The 6 point defects in crystals that contain germanium in this table are compared by distance to the site's neighbours and change in volume per atom. The calculations used PET-OMAD-S and were run in UPET 0.3.1.

| crystal | crystal structure | defect | mean distance to neighbours (Å) | change in volume (%) |
|---|---|---|---|---|
| RuGe | P2_13 | As-doped, cell of 32 atoms | 2.79 | 0.385 |
| Ta5Ge3 | I4/mcm | In-doped, cell of 32 atoms | 2.72 | 1.423 |
| Ge | R-3 | 6.25% Sn | 2.70 | 3.211 |
| Ti2Ga2GeSn | P4mm | Cd-doped, cell of 24 atoms | 2.81 | −0.577 |
| Ge3Sn | Pmn2_1 | 4.17% P | 2.52 | −0.167 |
| TiWGe2 | Pmm2 | 25% Ga | 2.80 | −0.309 |

There is a general tendency for the change in volume per atom to be smaller where the distance to the site's neighbours is larger. Compare In-doped Ta5Ge3 (distance to the site's neighbours 2.72 Å, change in volume per atom 1.423 %) with Ge3Sn with 4.17% P (distance to the site's neighbours 2.52 Å, change in volume per atom −0.167 %). The distance to the site's neighbours is larger for In-doped Ta5Ge3, but the change in volume per atom is larger, contrary to the tendency.